**Calculated minimum direct gaps of crystals of space group Cm**

Using WC in SIESTA, minimum direct gaps were calculated for 9 crystals of space group Cm, and the table gives the results. The crystal structures were relaxed beforehand with another method, PBEsol. The mean atomic mass needs no calculation of the crystal, since the formula fixes it.

| crystal | minimum direct gap (eV) | mean atomic mass (u) |
|---|---|---|
| BiSbTe2Se2 | 0.4 | 123.98 |
| Cd2Sn2SeS3 | 0.6 | 79.67 |
| Si4GeSn | 0.6 | 50.61 |
| ZnCd3Se3S | 0.8 | 83.95 |
| GaAlAs2 | 1.0 | 61.64 |
| Mg4Pb4SeS7 | 1.7 | 76.84 |
| Ba3TiAl2O8 | 2.3 | 45.84 |
| Al3InO6 | 3.3 | 29.18 |
| Li4SiGeO6 | 4.5 | 18.71 |

Looking at the minimum direct gap alone, the range runs from 0.4 eV for BiSbTe2Se2 to 4.5 eV for Li4SiGeO6. In most cases, the minimum direct gap is smaller where the mean atomic mass is higher.

Compare Mg4Pb4SeS7 with Si4GeSn: Mg4Pb4SeS7 has the higher mean atomic mass, 76.84 u against 50.61 u, and still its minimum direct gap (1.7 eV) is larger than that of Si4GeSn (0.6 eV). On average, the minimum direct gap is 3.4 eV for the 3 crystals that contain oxygen and 0.8 eV for the others. Not all of these crystals are known to exist outside calculations. Results of this kind do not show which ones can be made.